## Bulk modulus, Young's modulus and density across crystals of space group P2_1

Here are the bulk modulus, Young's modulus and density of 9 crystals of space group P2_1, as obtained from MACE-MPA-0+D3(BJ) calculations with MACE 0.3.16.

```
crystal    bulk modulus (GPa)  Young's modulus (GPa)  density (g/cm³)
CoIrSi2                 315.1                 329.44             10.8
SiGeSn2O8               213.1                 300.53              6.2
YAlGaN3                 163.4                 177.73              4.9
SiGeN2O                  87.5                 163.93              3.7
CaLiSiHO4                82.1                 128.49              2.7
Hf2AsClO2               124.0                 120.57              8.8
CaLiGeHO4                81.6                 117.74              3.3
Hf2AsBrO2               127.1                 115.37              9.3
CaLiSnHO4                73.0                  97.97              3.8
```

There is a tendency for the bulk modulus to be higher where the density is higher. Hf2AsClO2 has a higher density than YAlGaN3 (8.8 g/cm³ vs. 4.9 g/cm³), yet the bulk modulus of Hf2AsClO2 is lower: 124.0 GPa vs. 163.4 GPa. The comparison of Hf2AsBrO2 with SiGeSn2O8 likewise goes against the trend. The density of Hf2AsBrO2 is higher (9.3 g/cm³ vs. 6.2 g/cm³), yet the bulk modulus of Hf2AsBrO2 is lower (127.1 GPa vs. 213.1 GPa). CaLiSiHO4 sits at the low end with a density of 2.7 g/cm³, and CoIrSi2 at the high end with 10.8 g/cm³. Split the table into the 3 crystals that contain calcium and the others: the mean density is 3.3 g/cm³ for the first group and 7.3 g/cm³ for the second.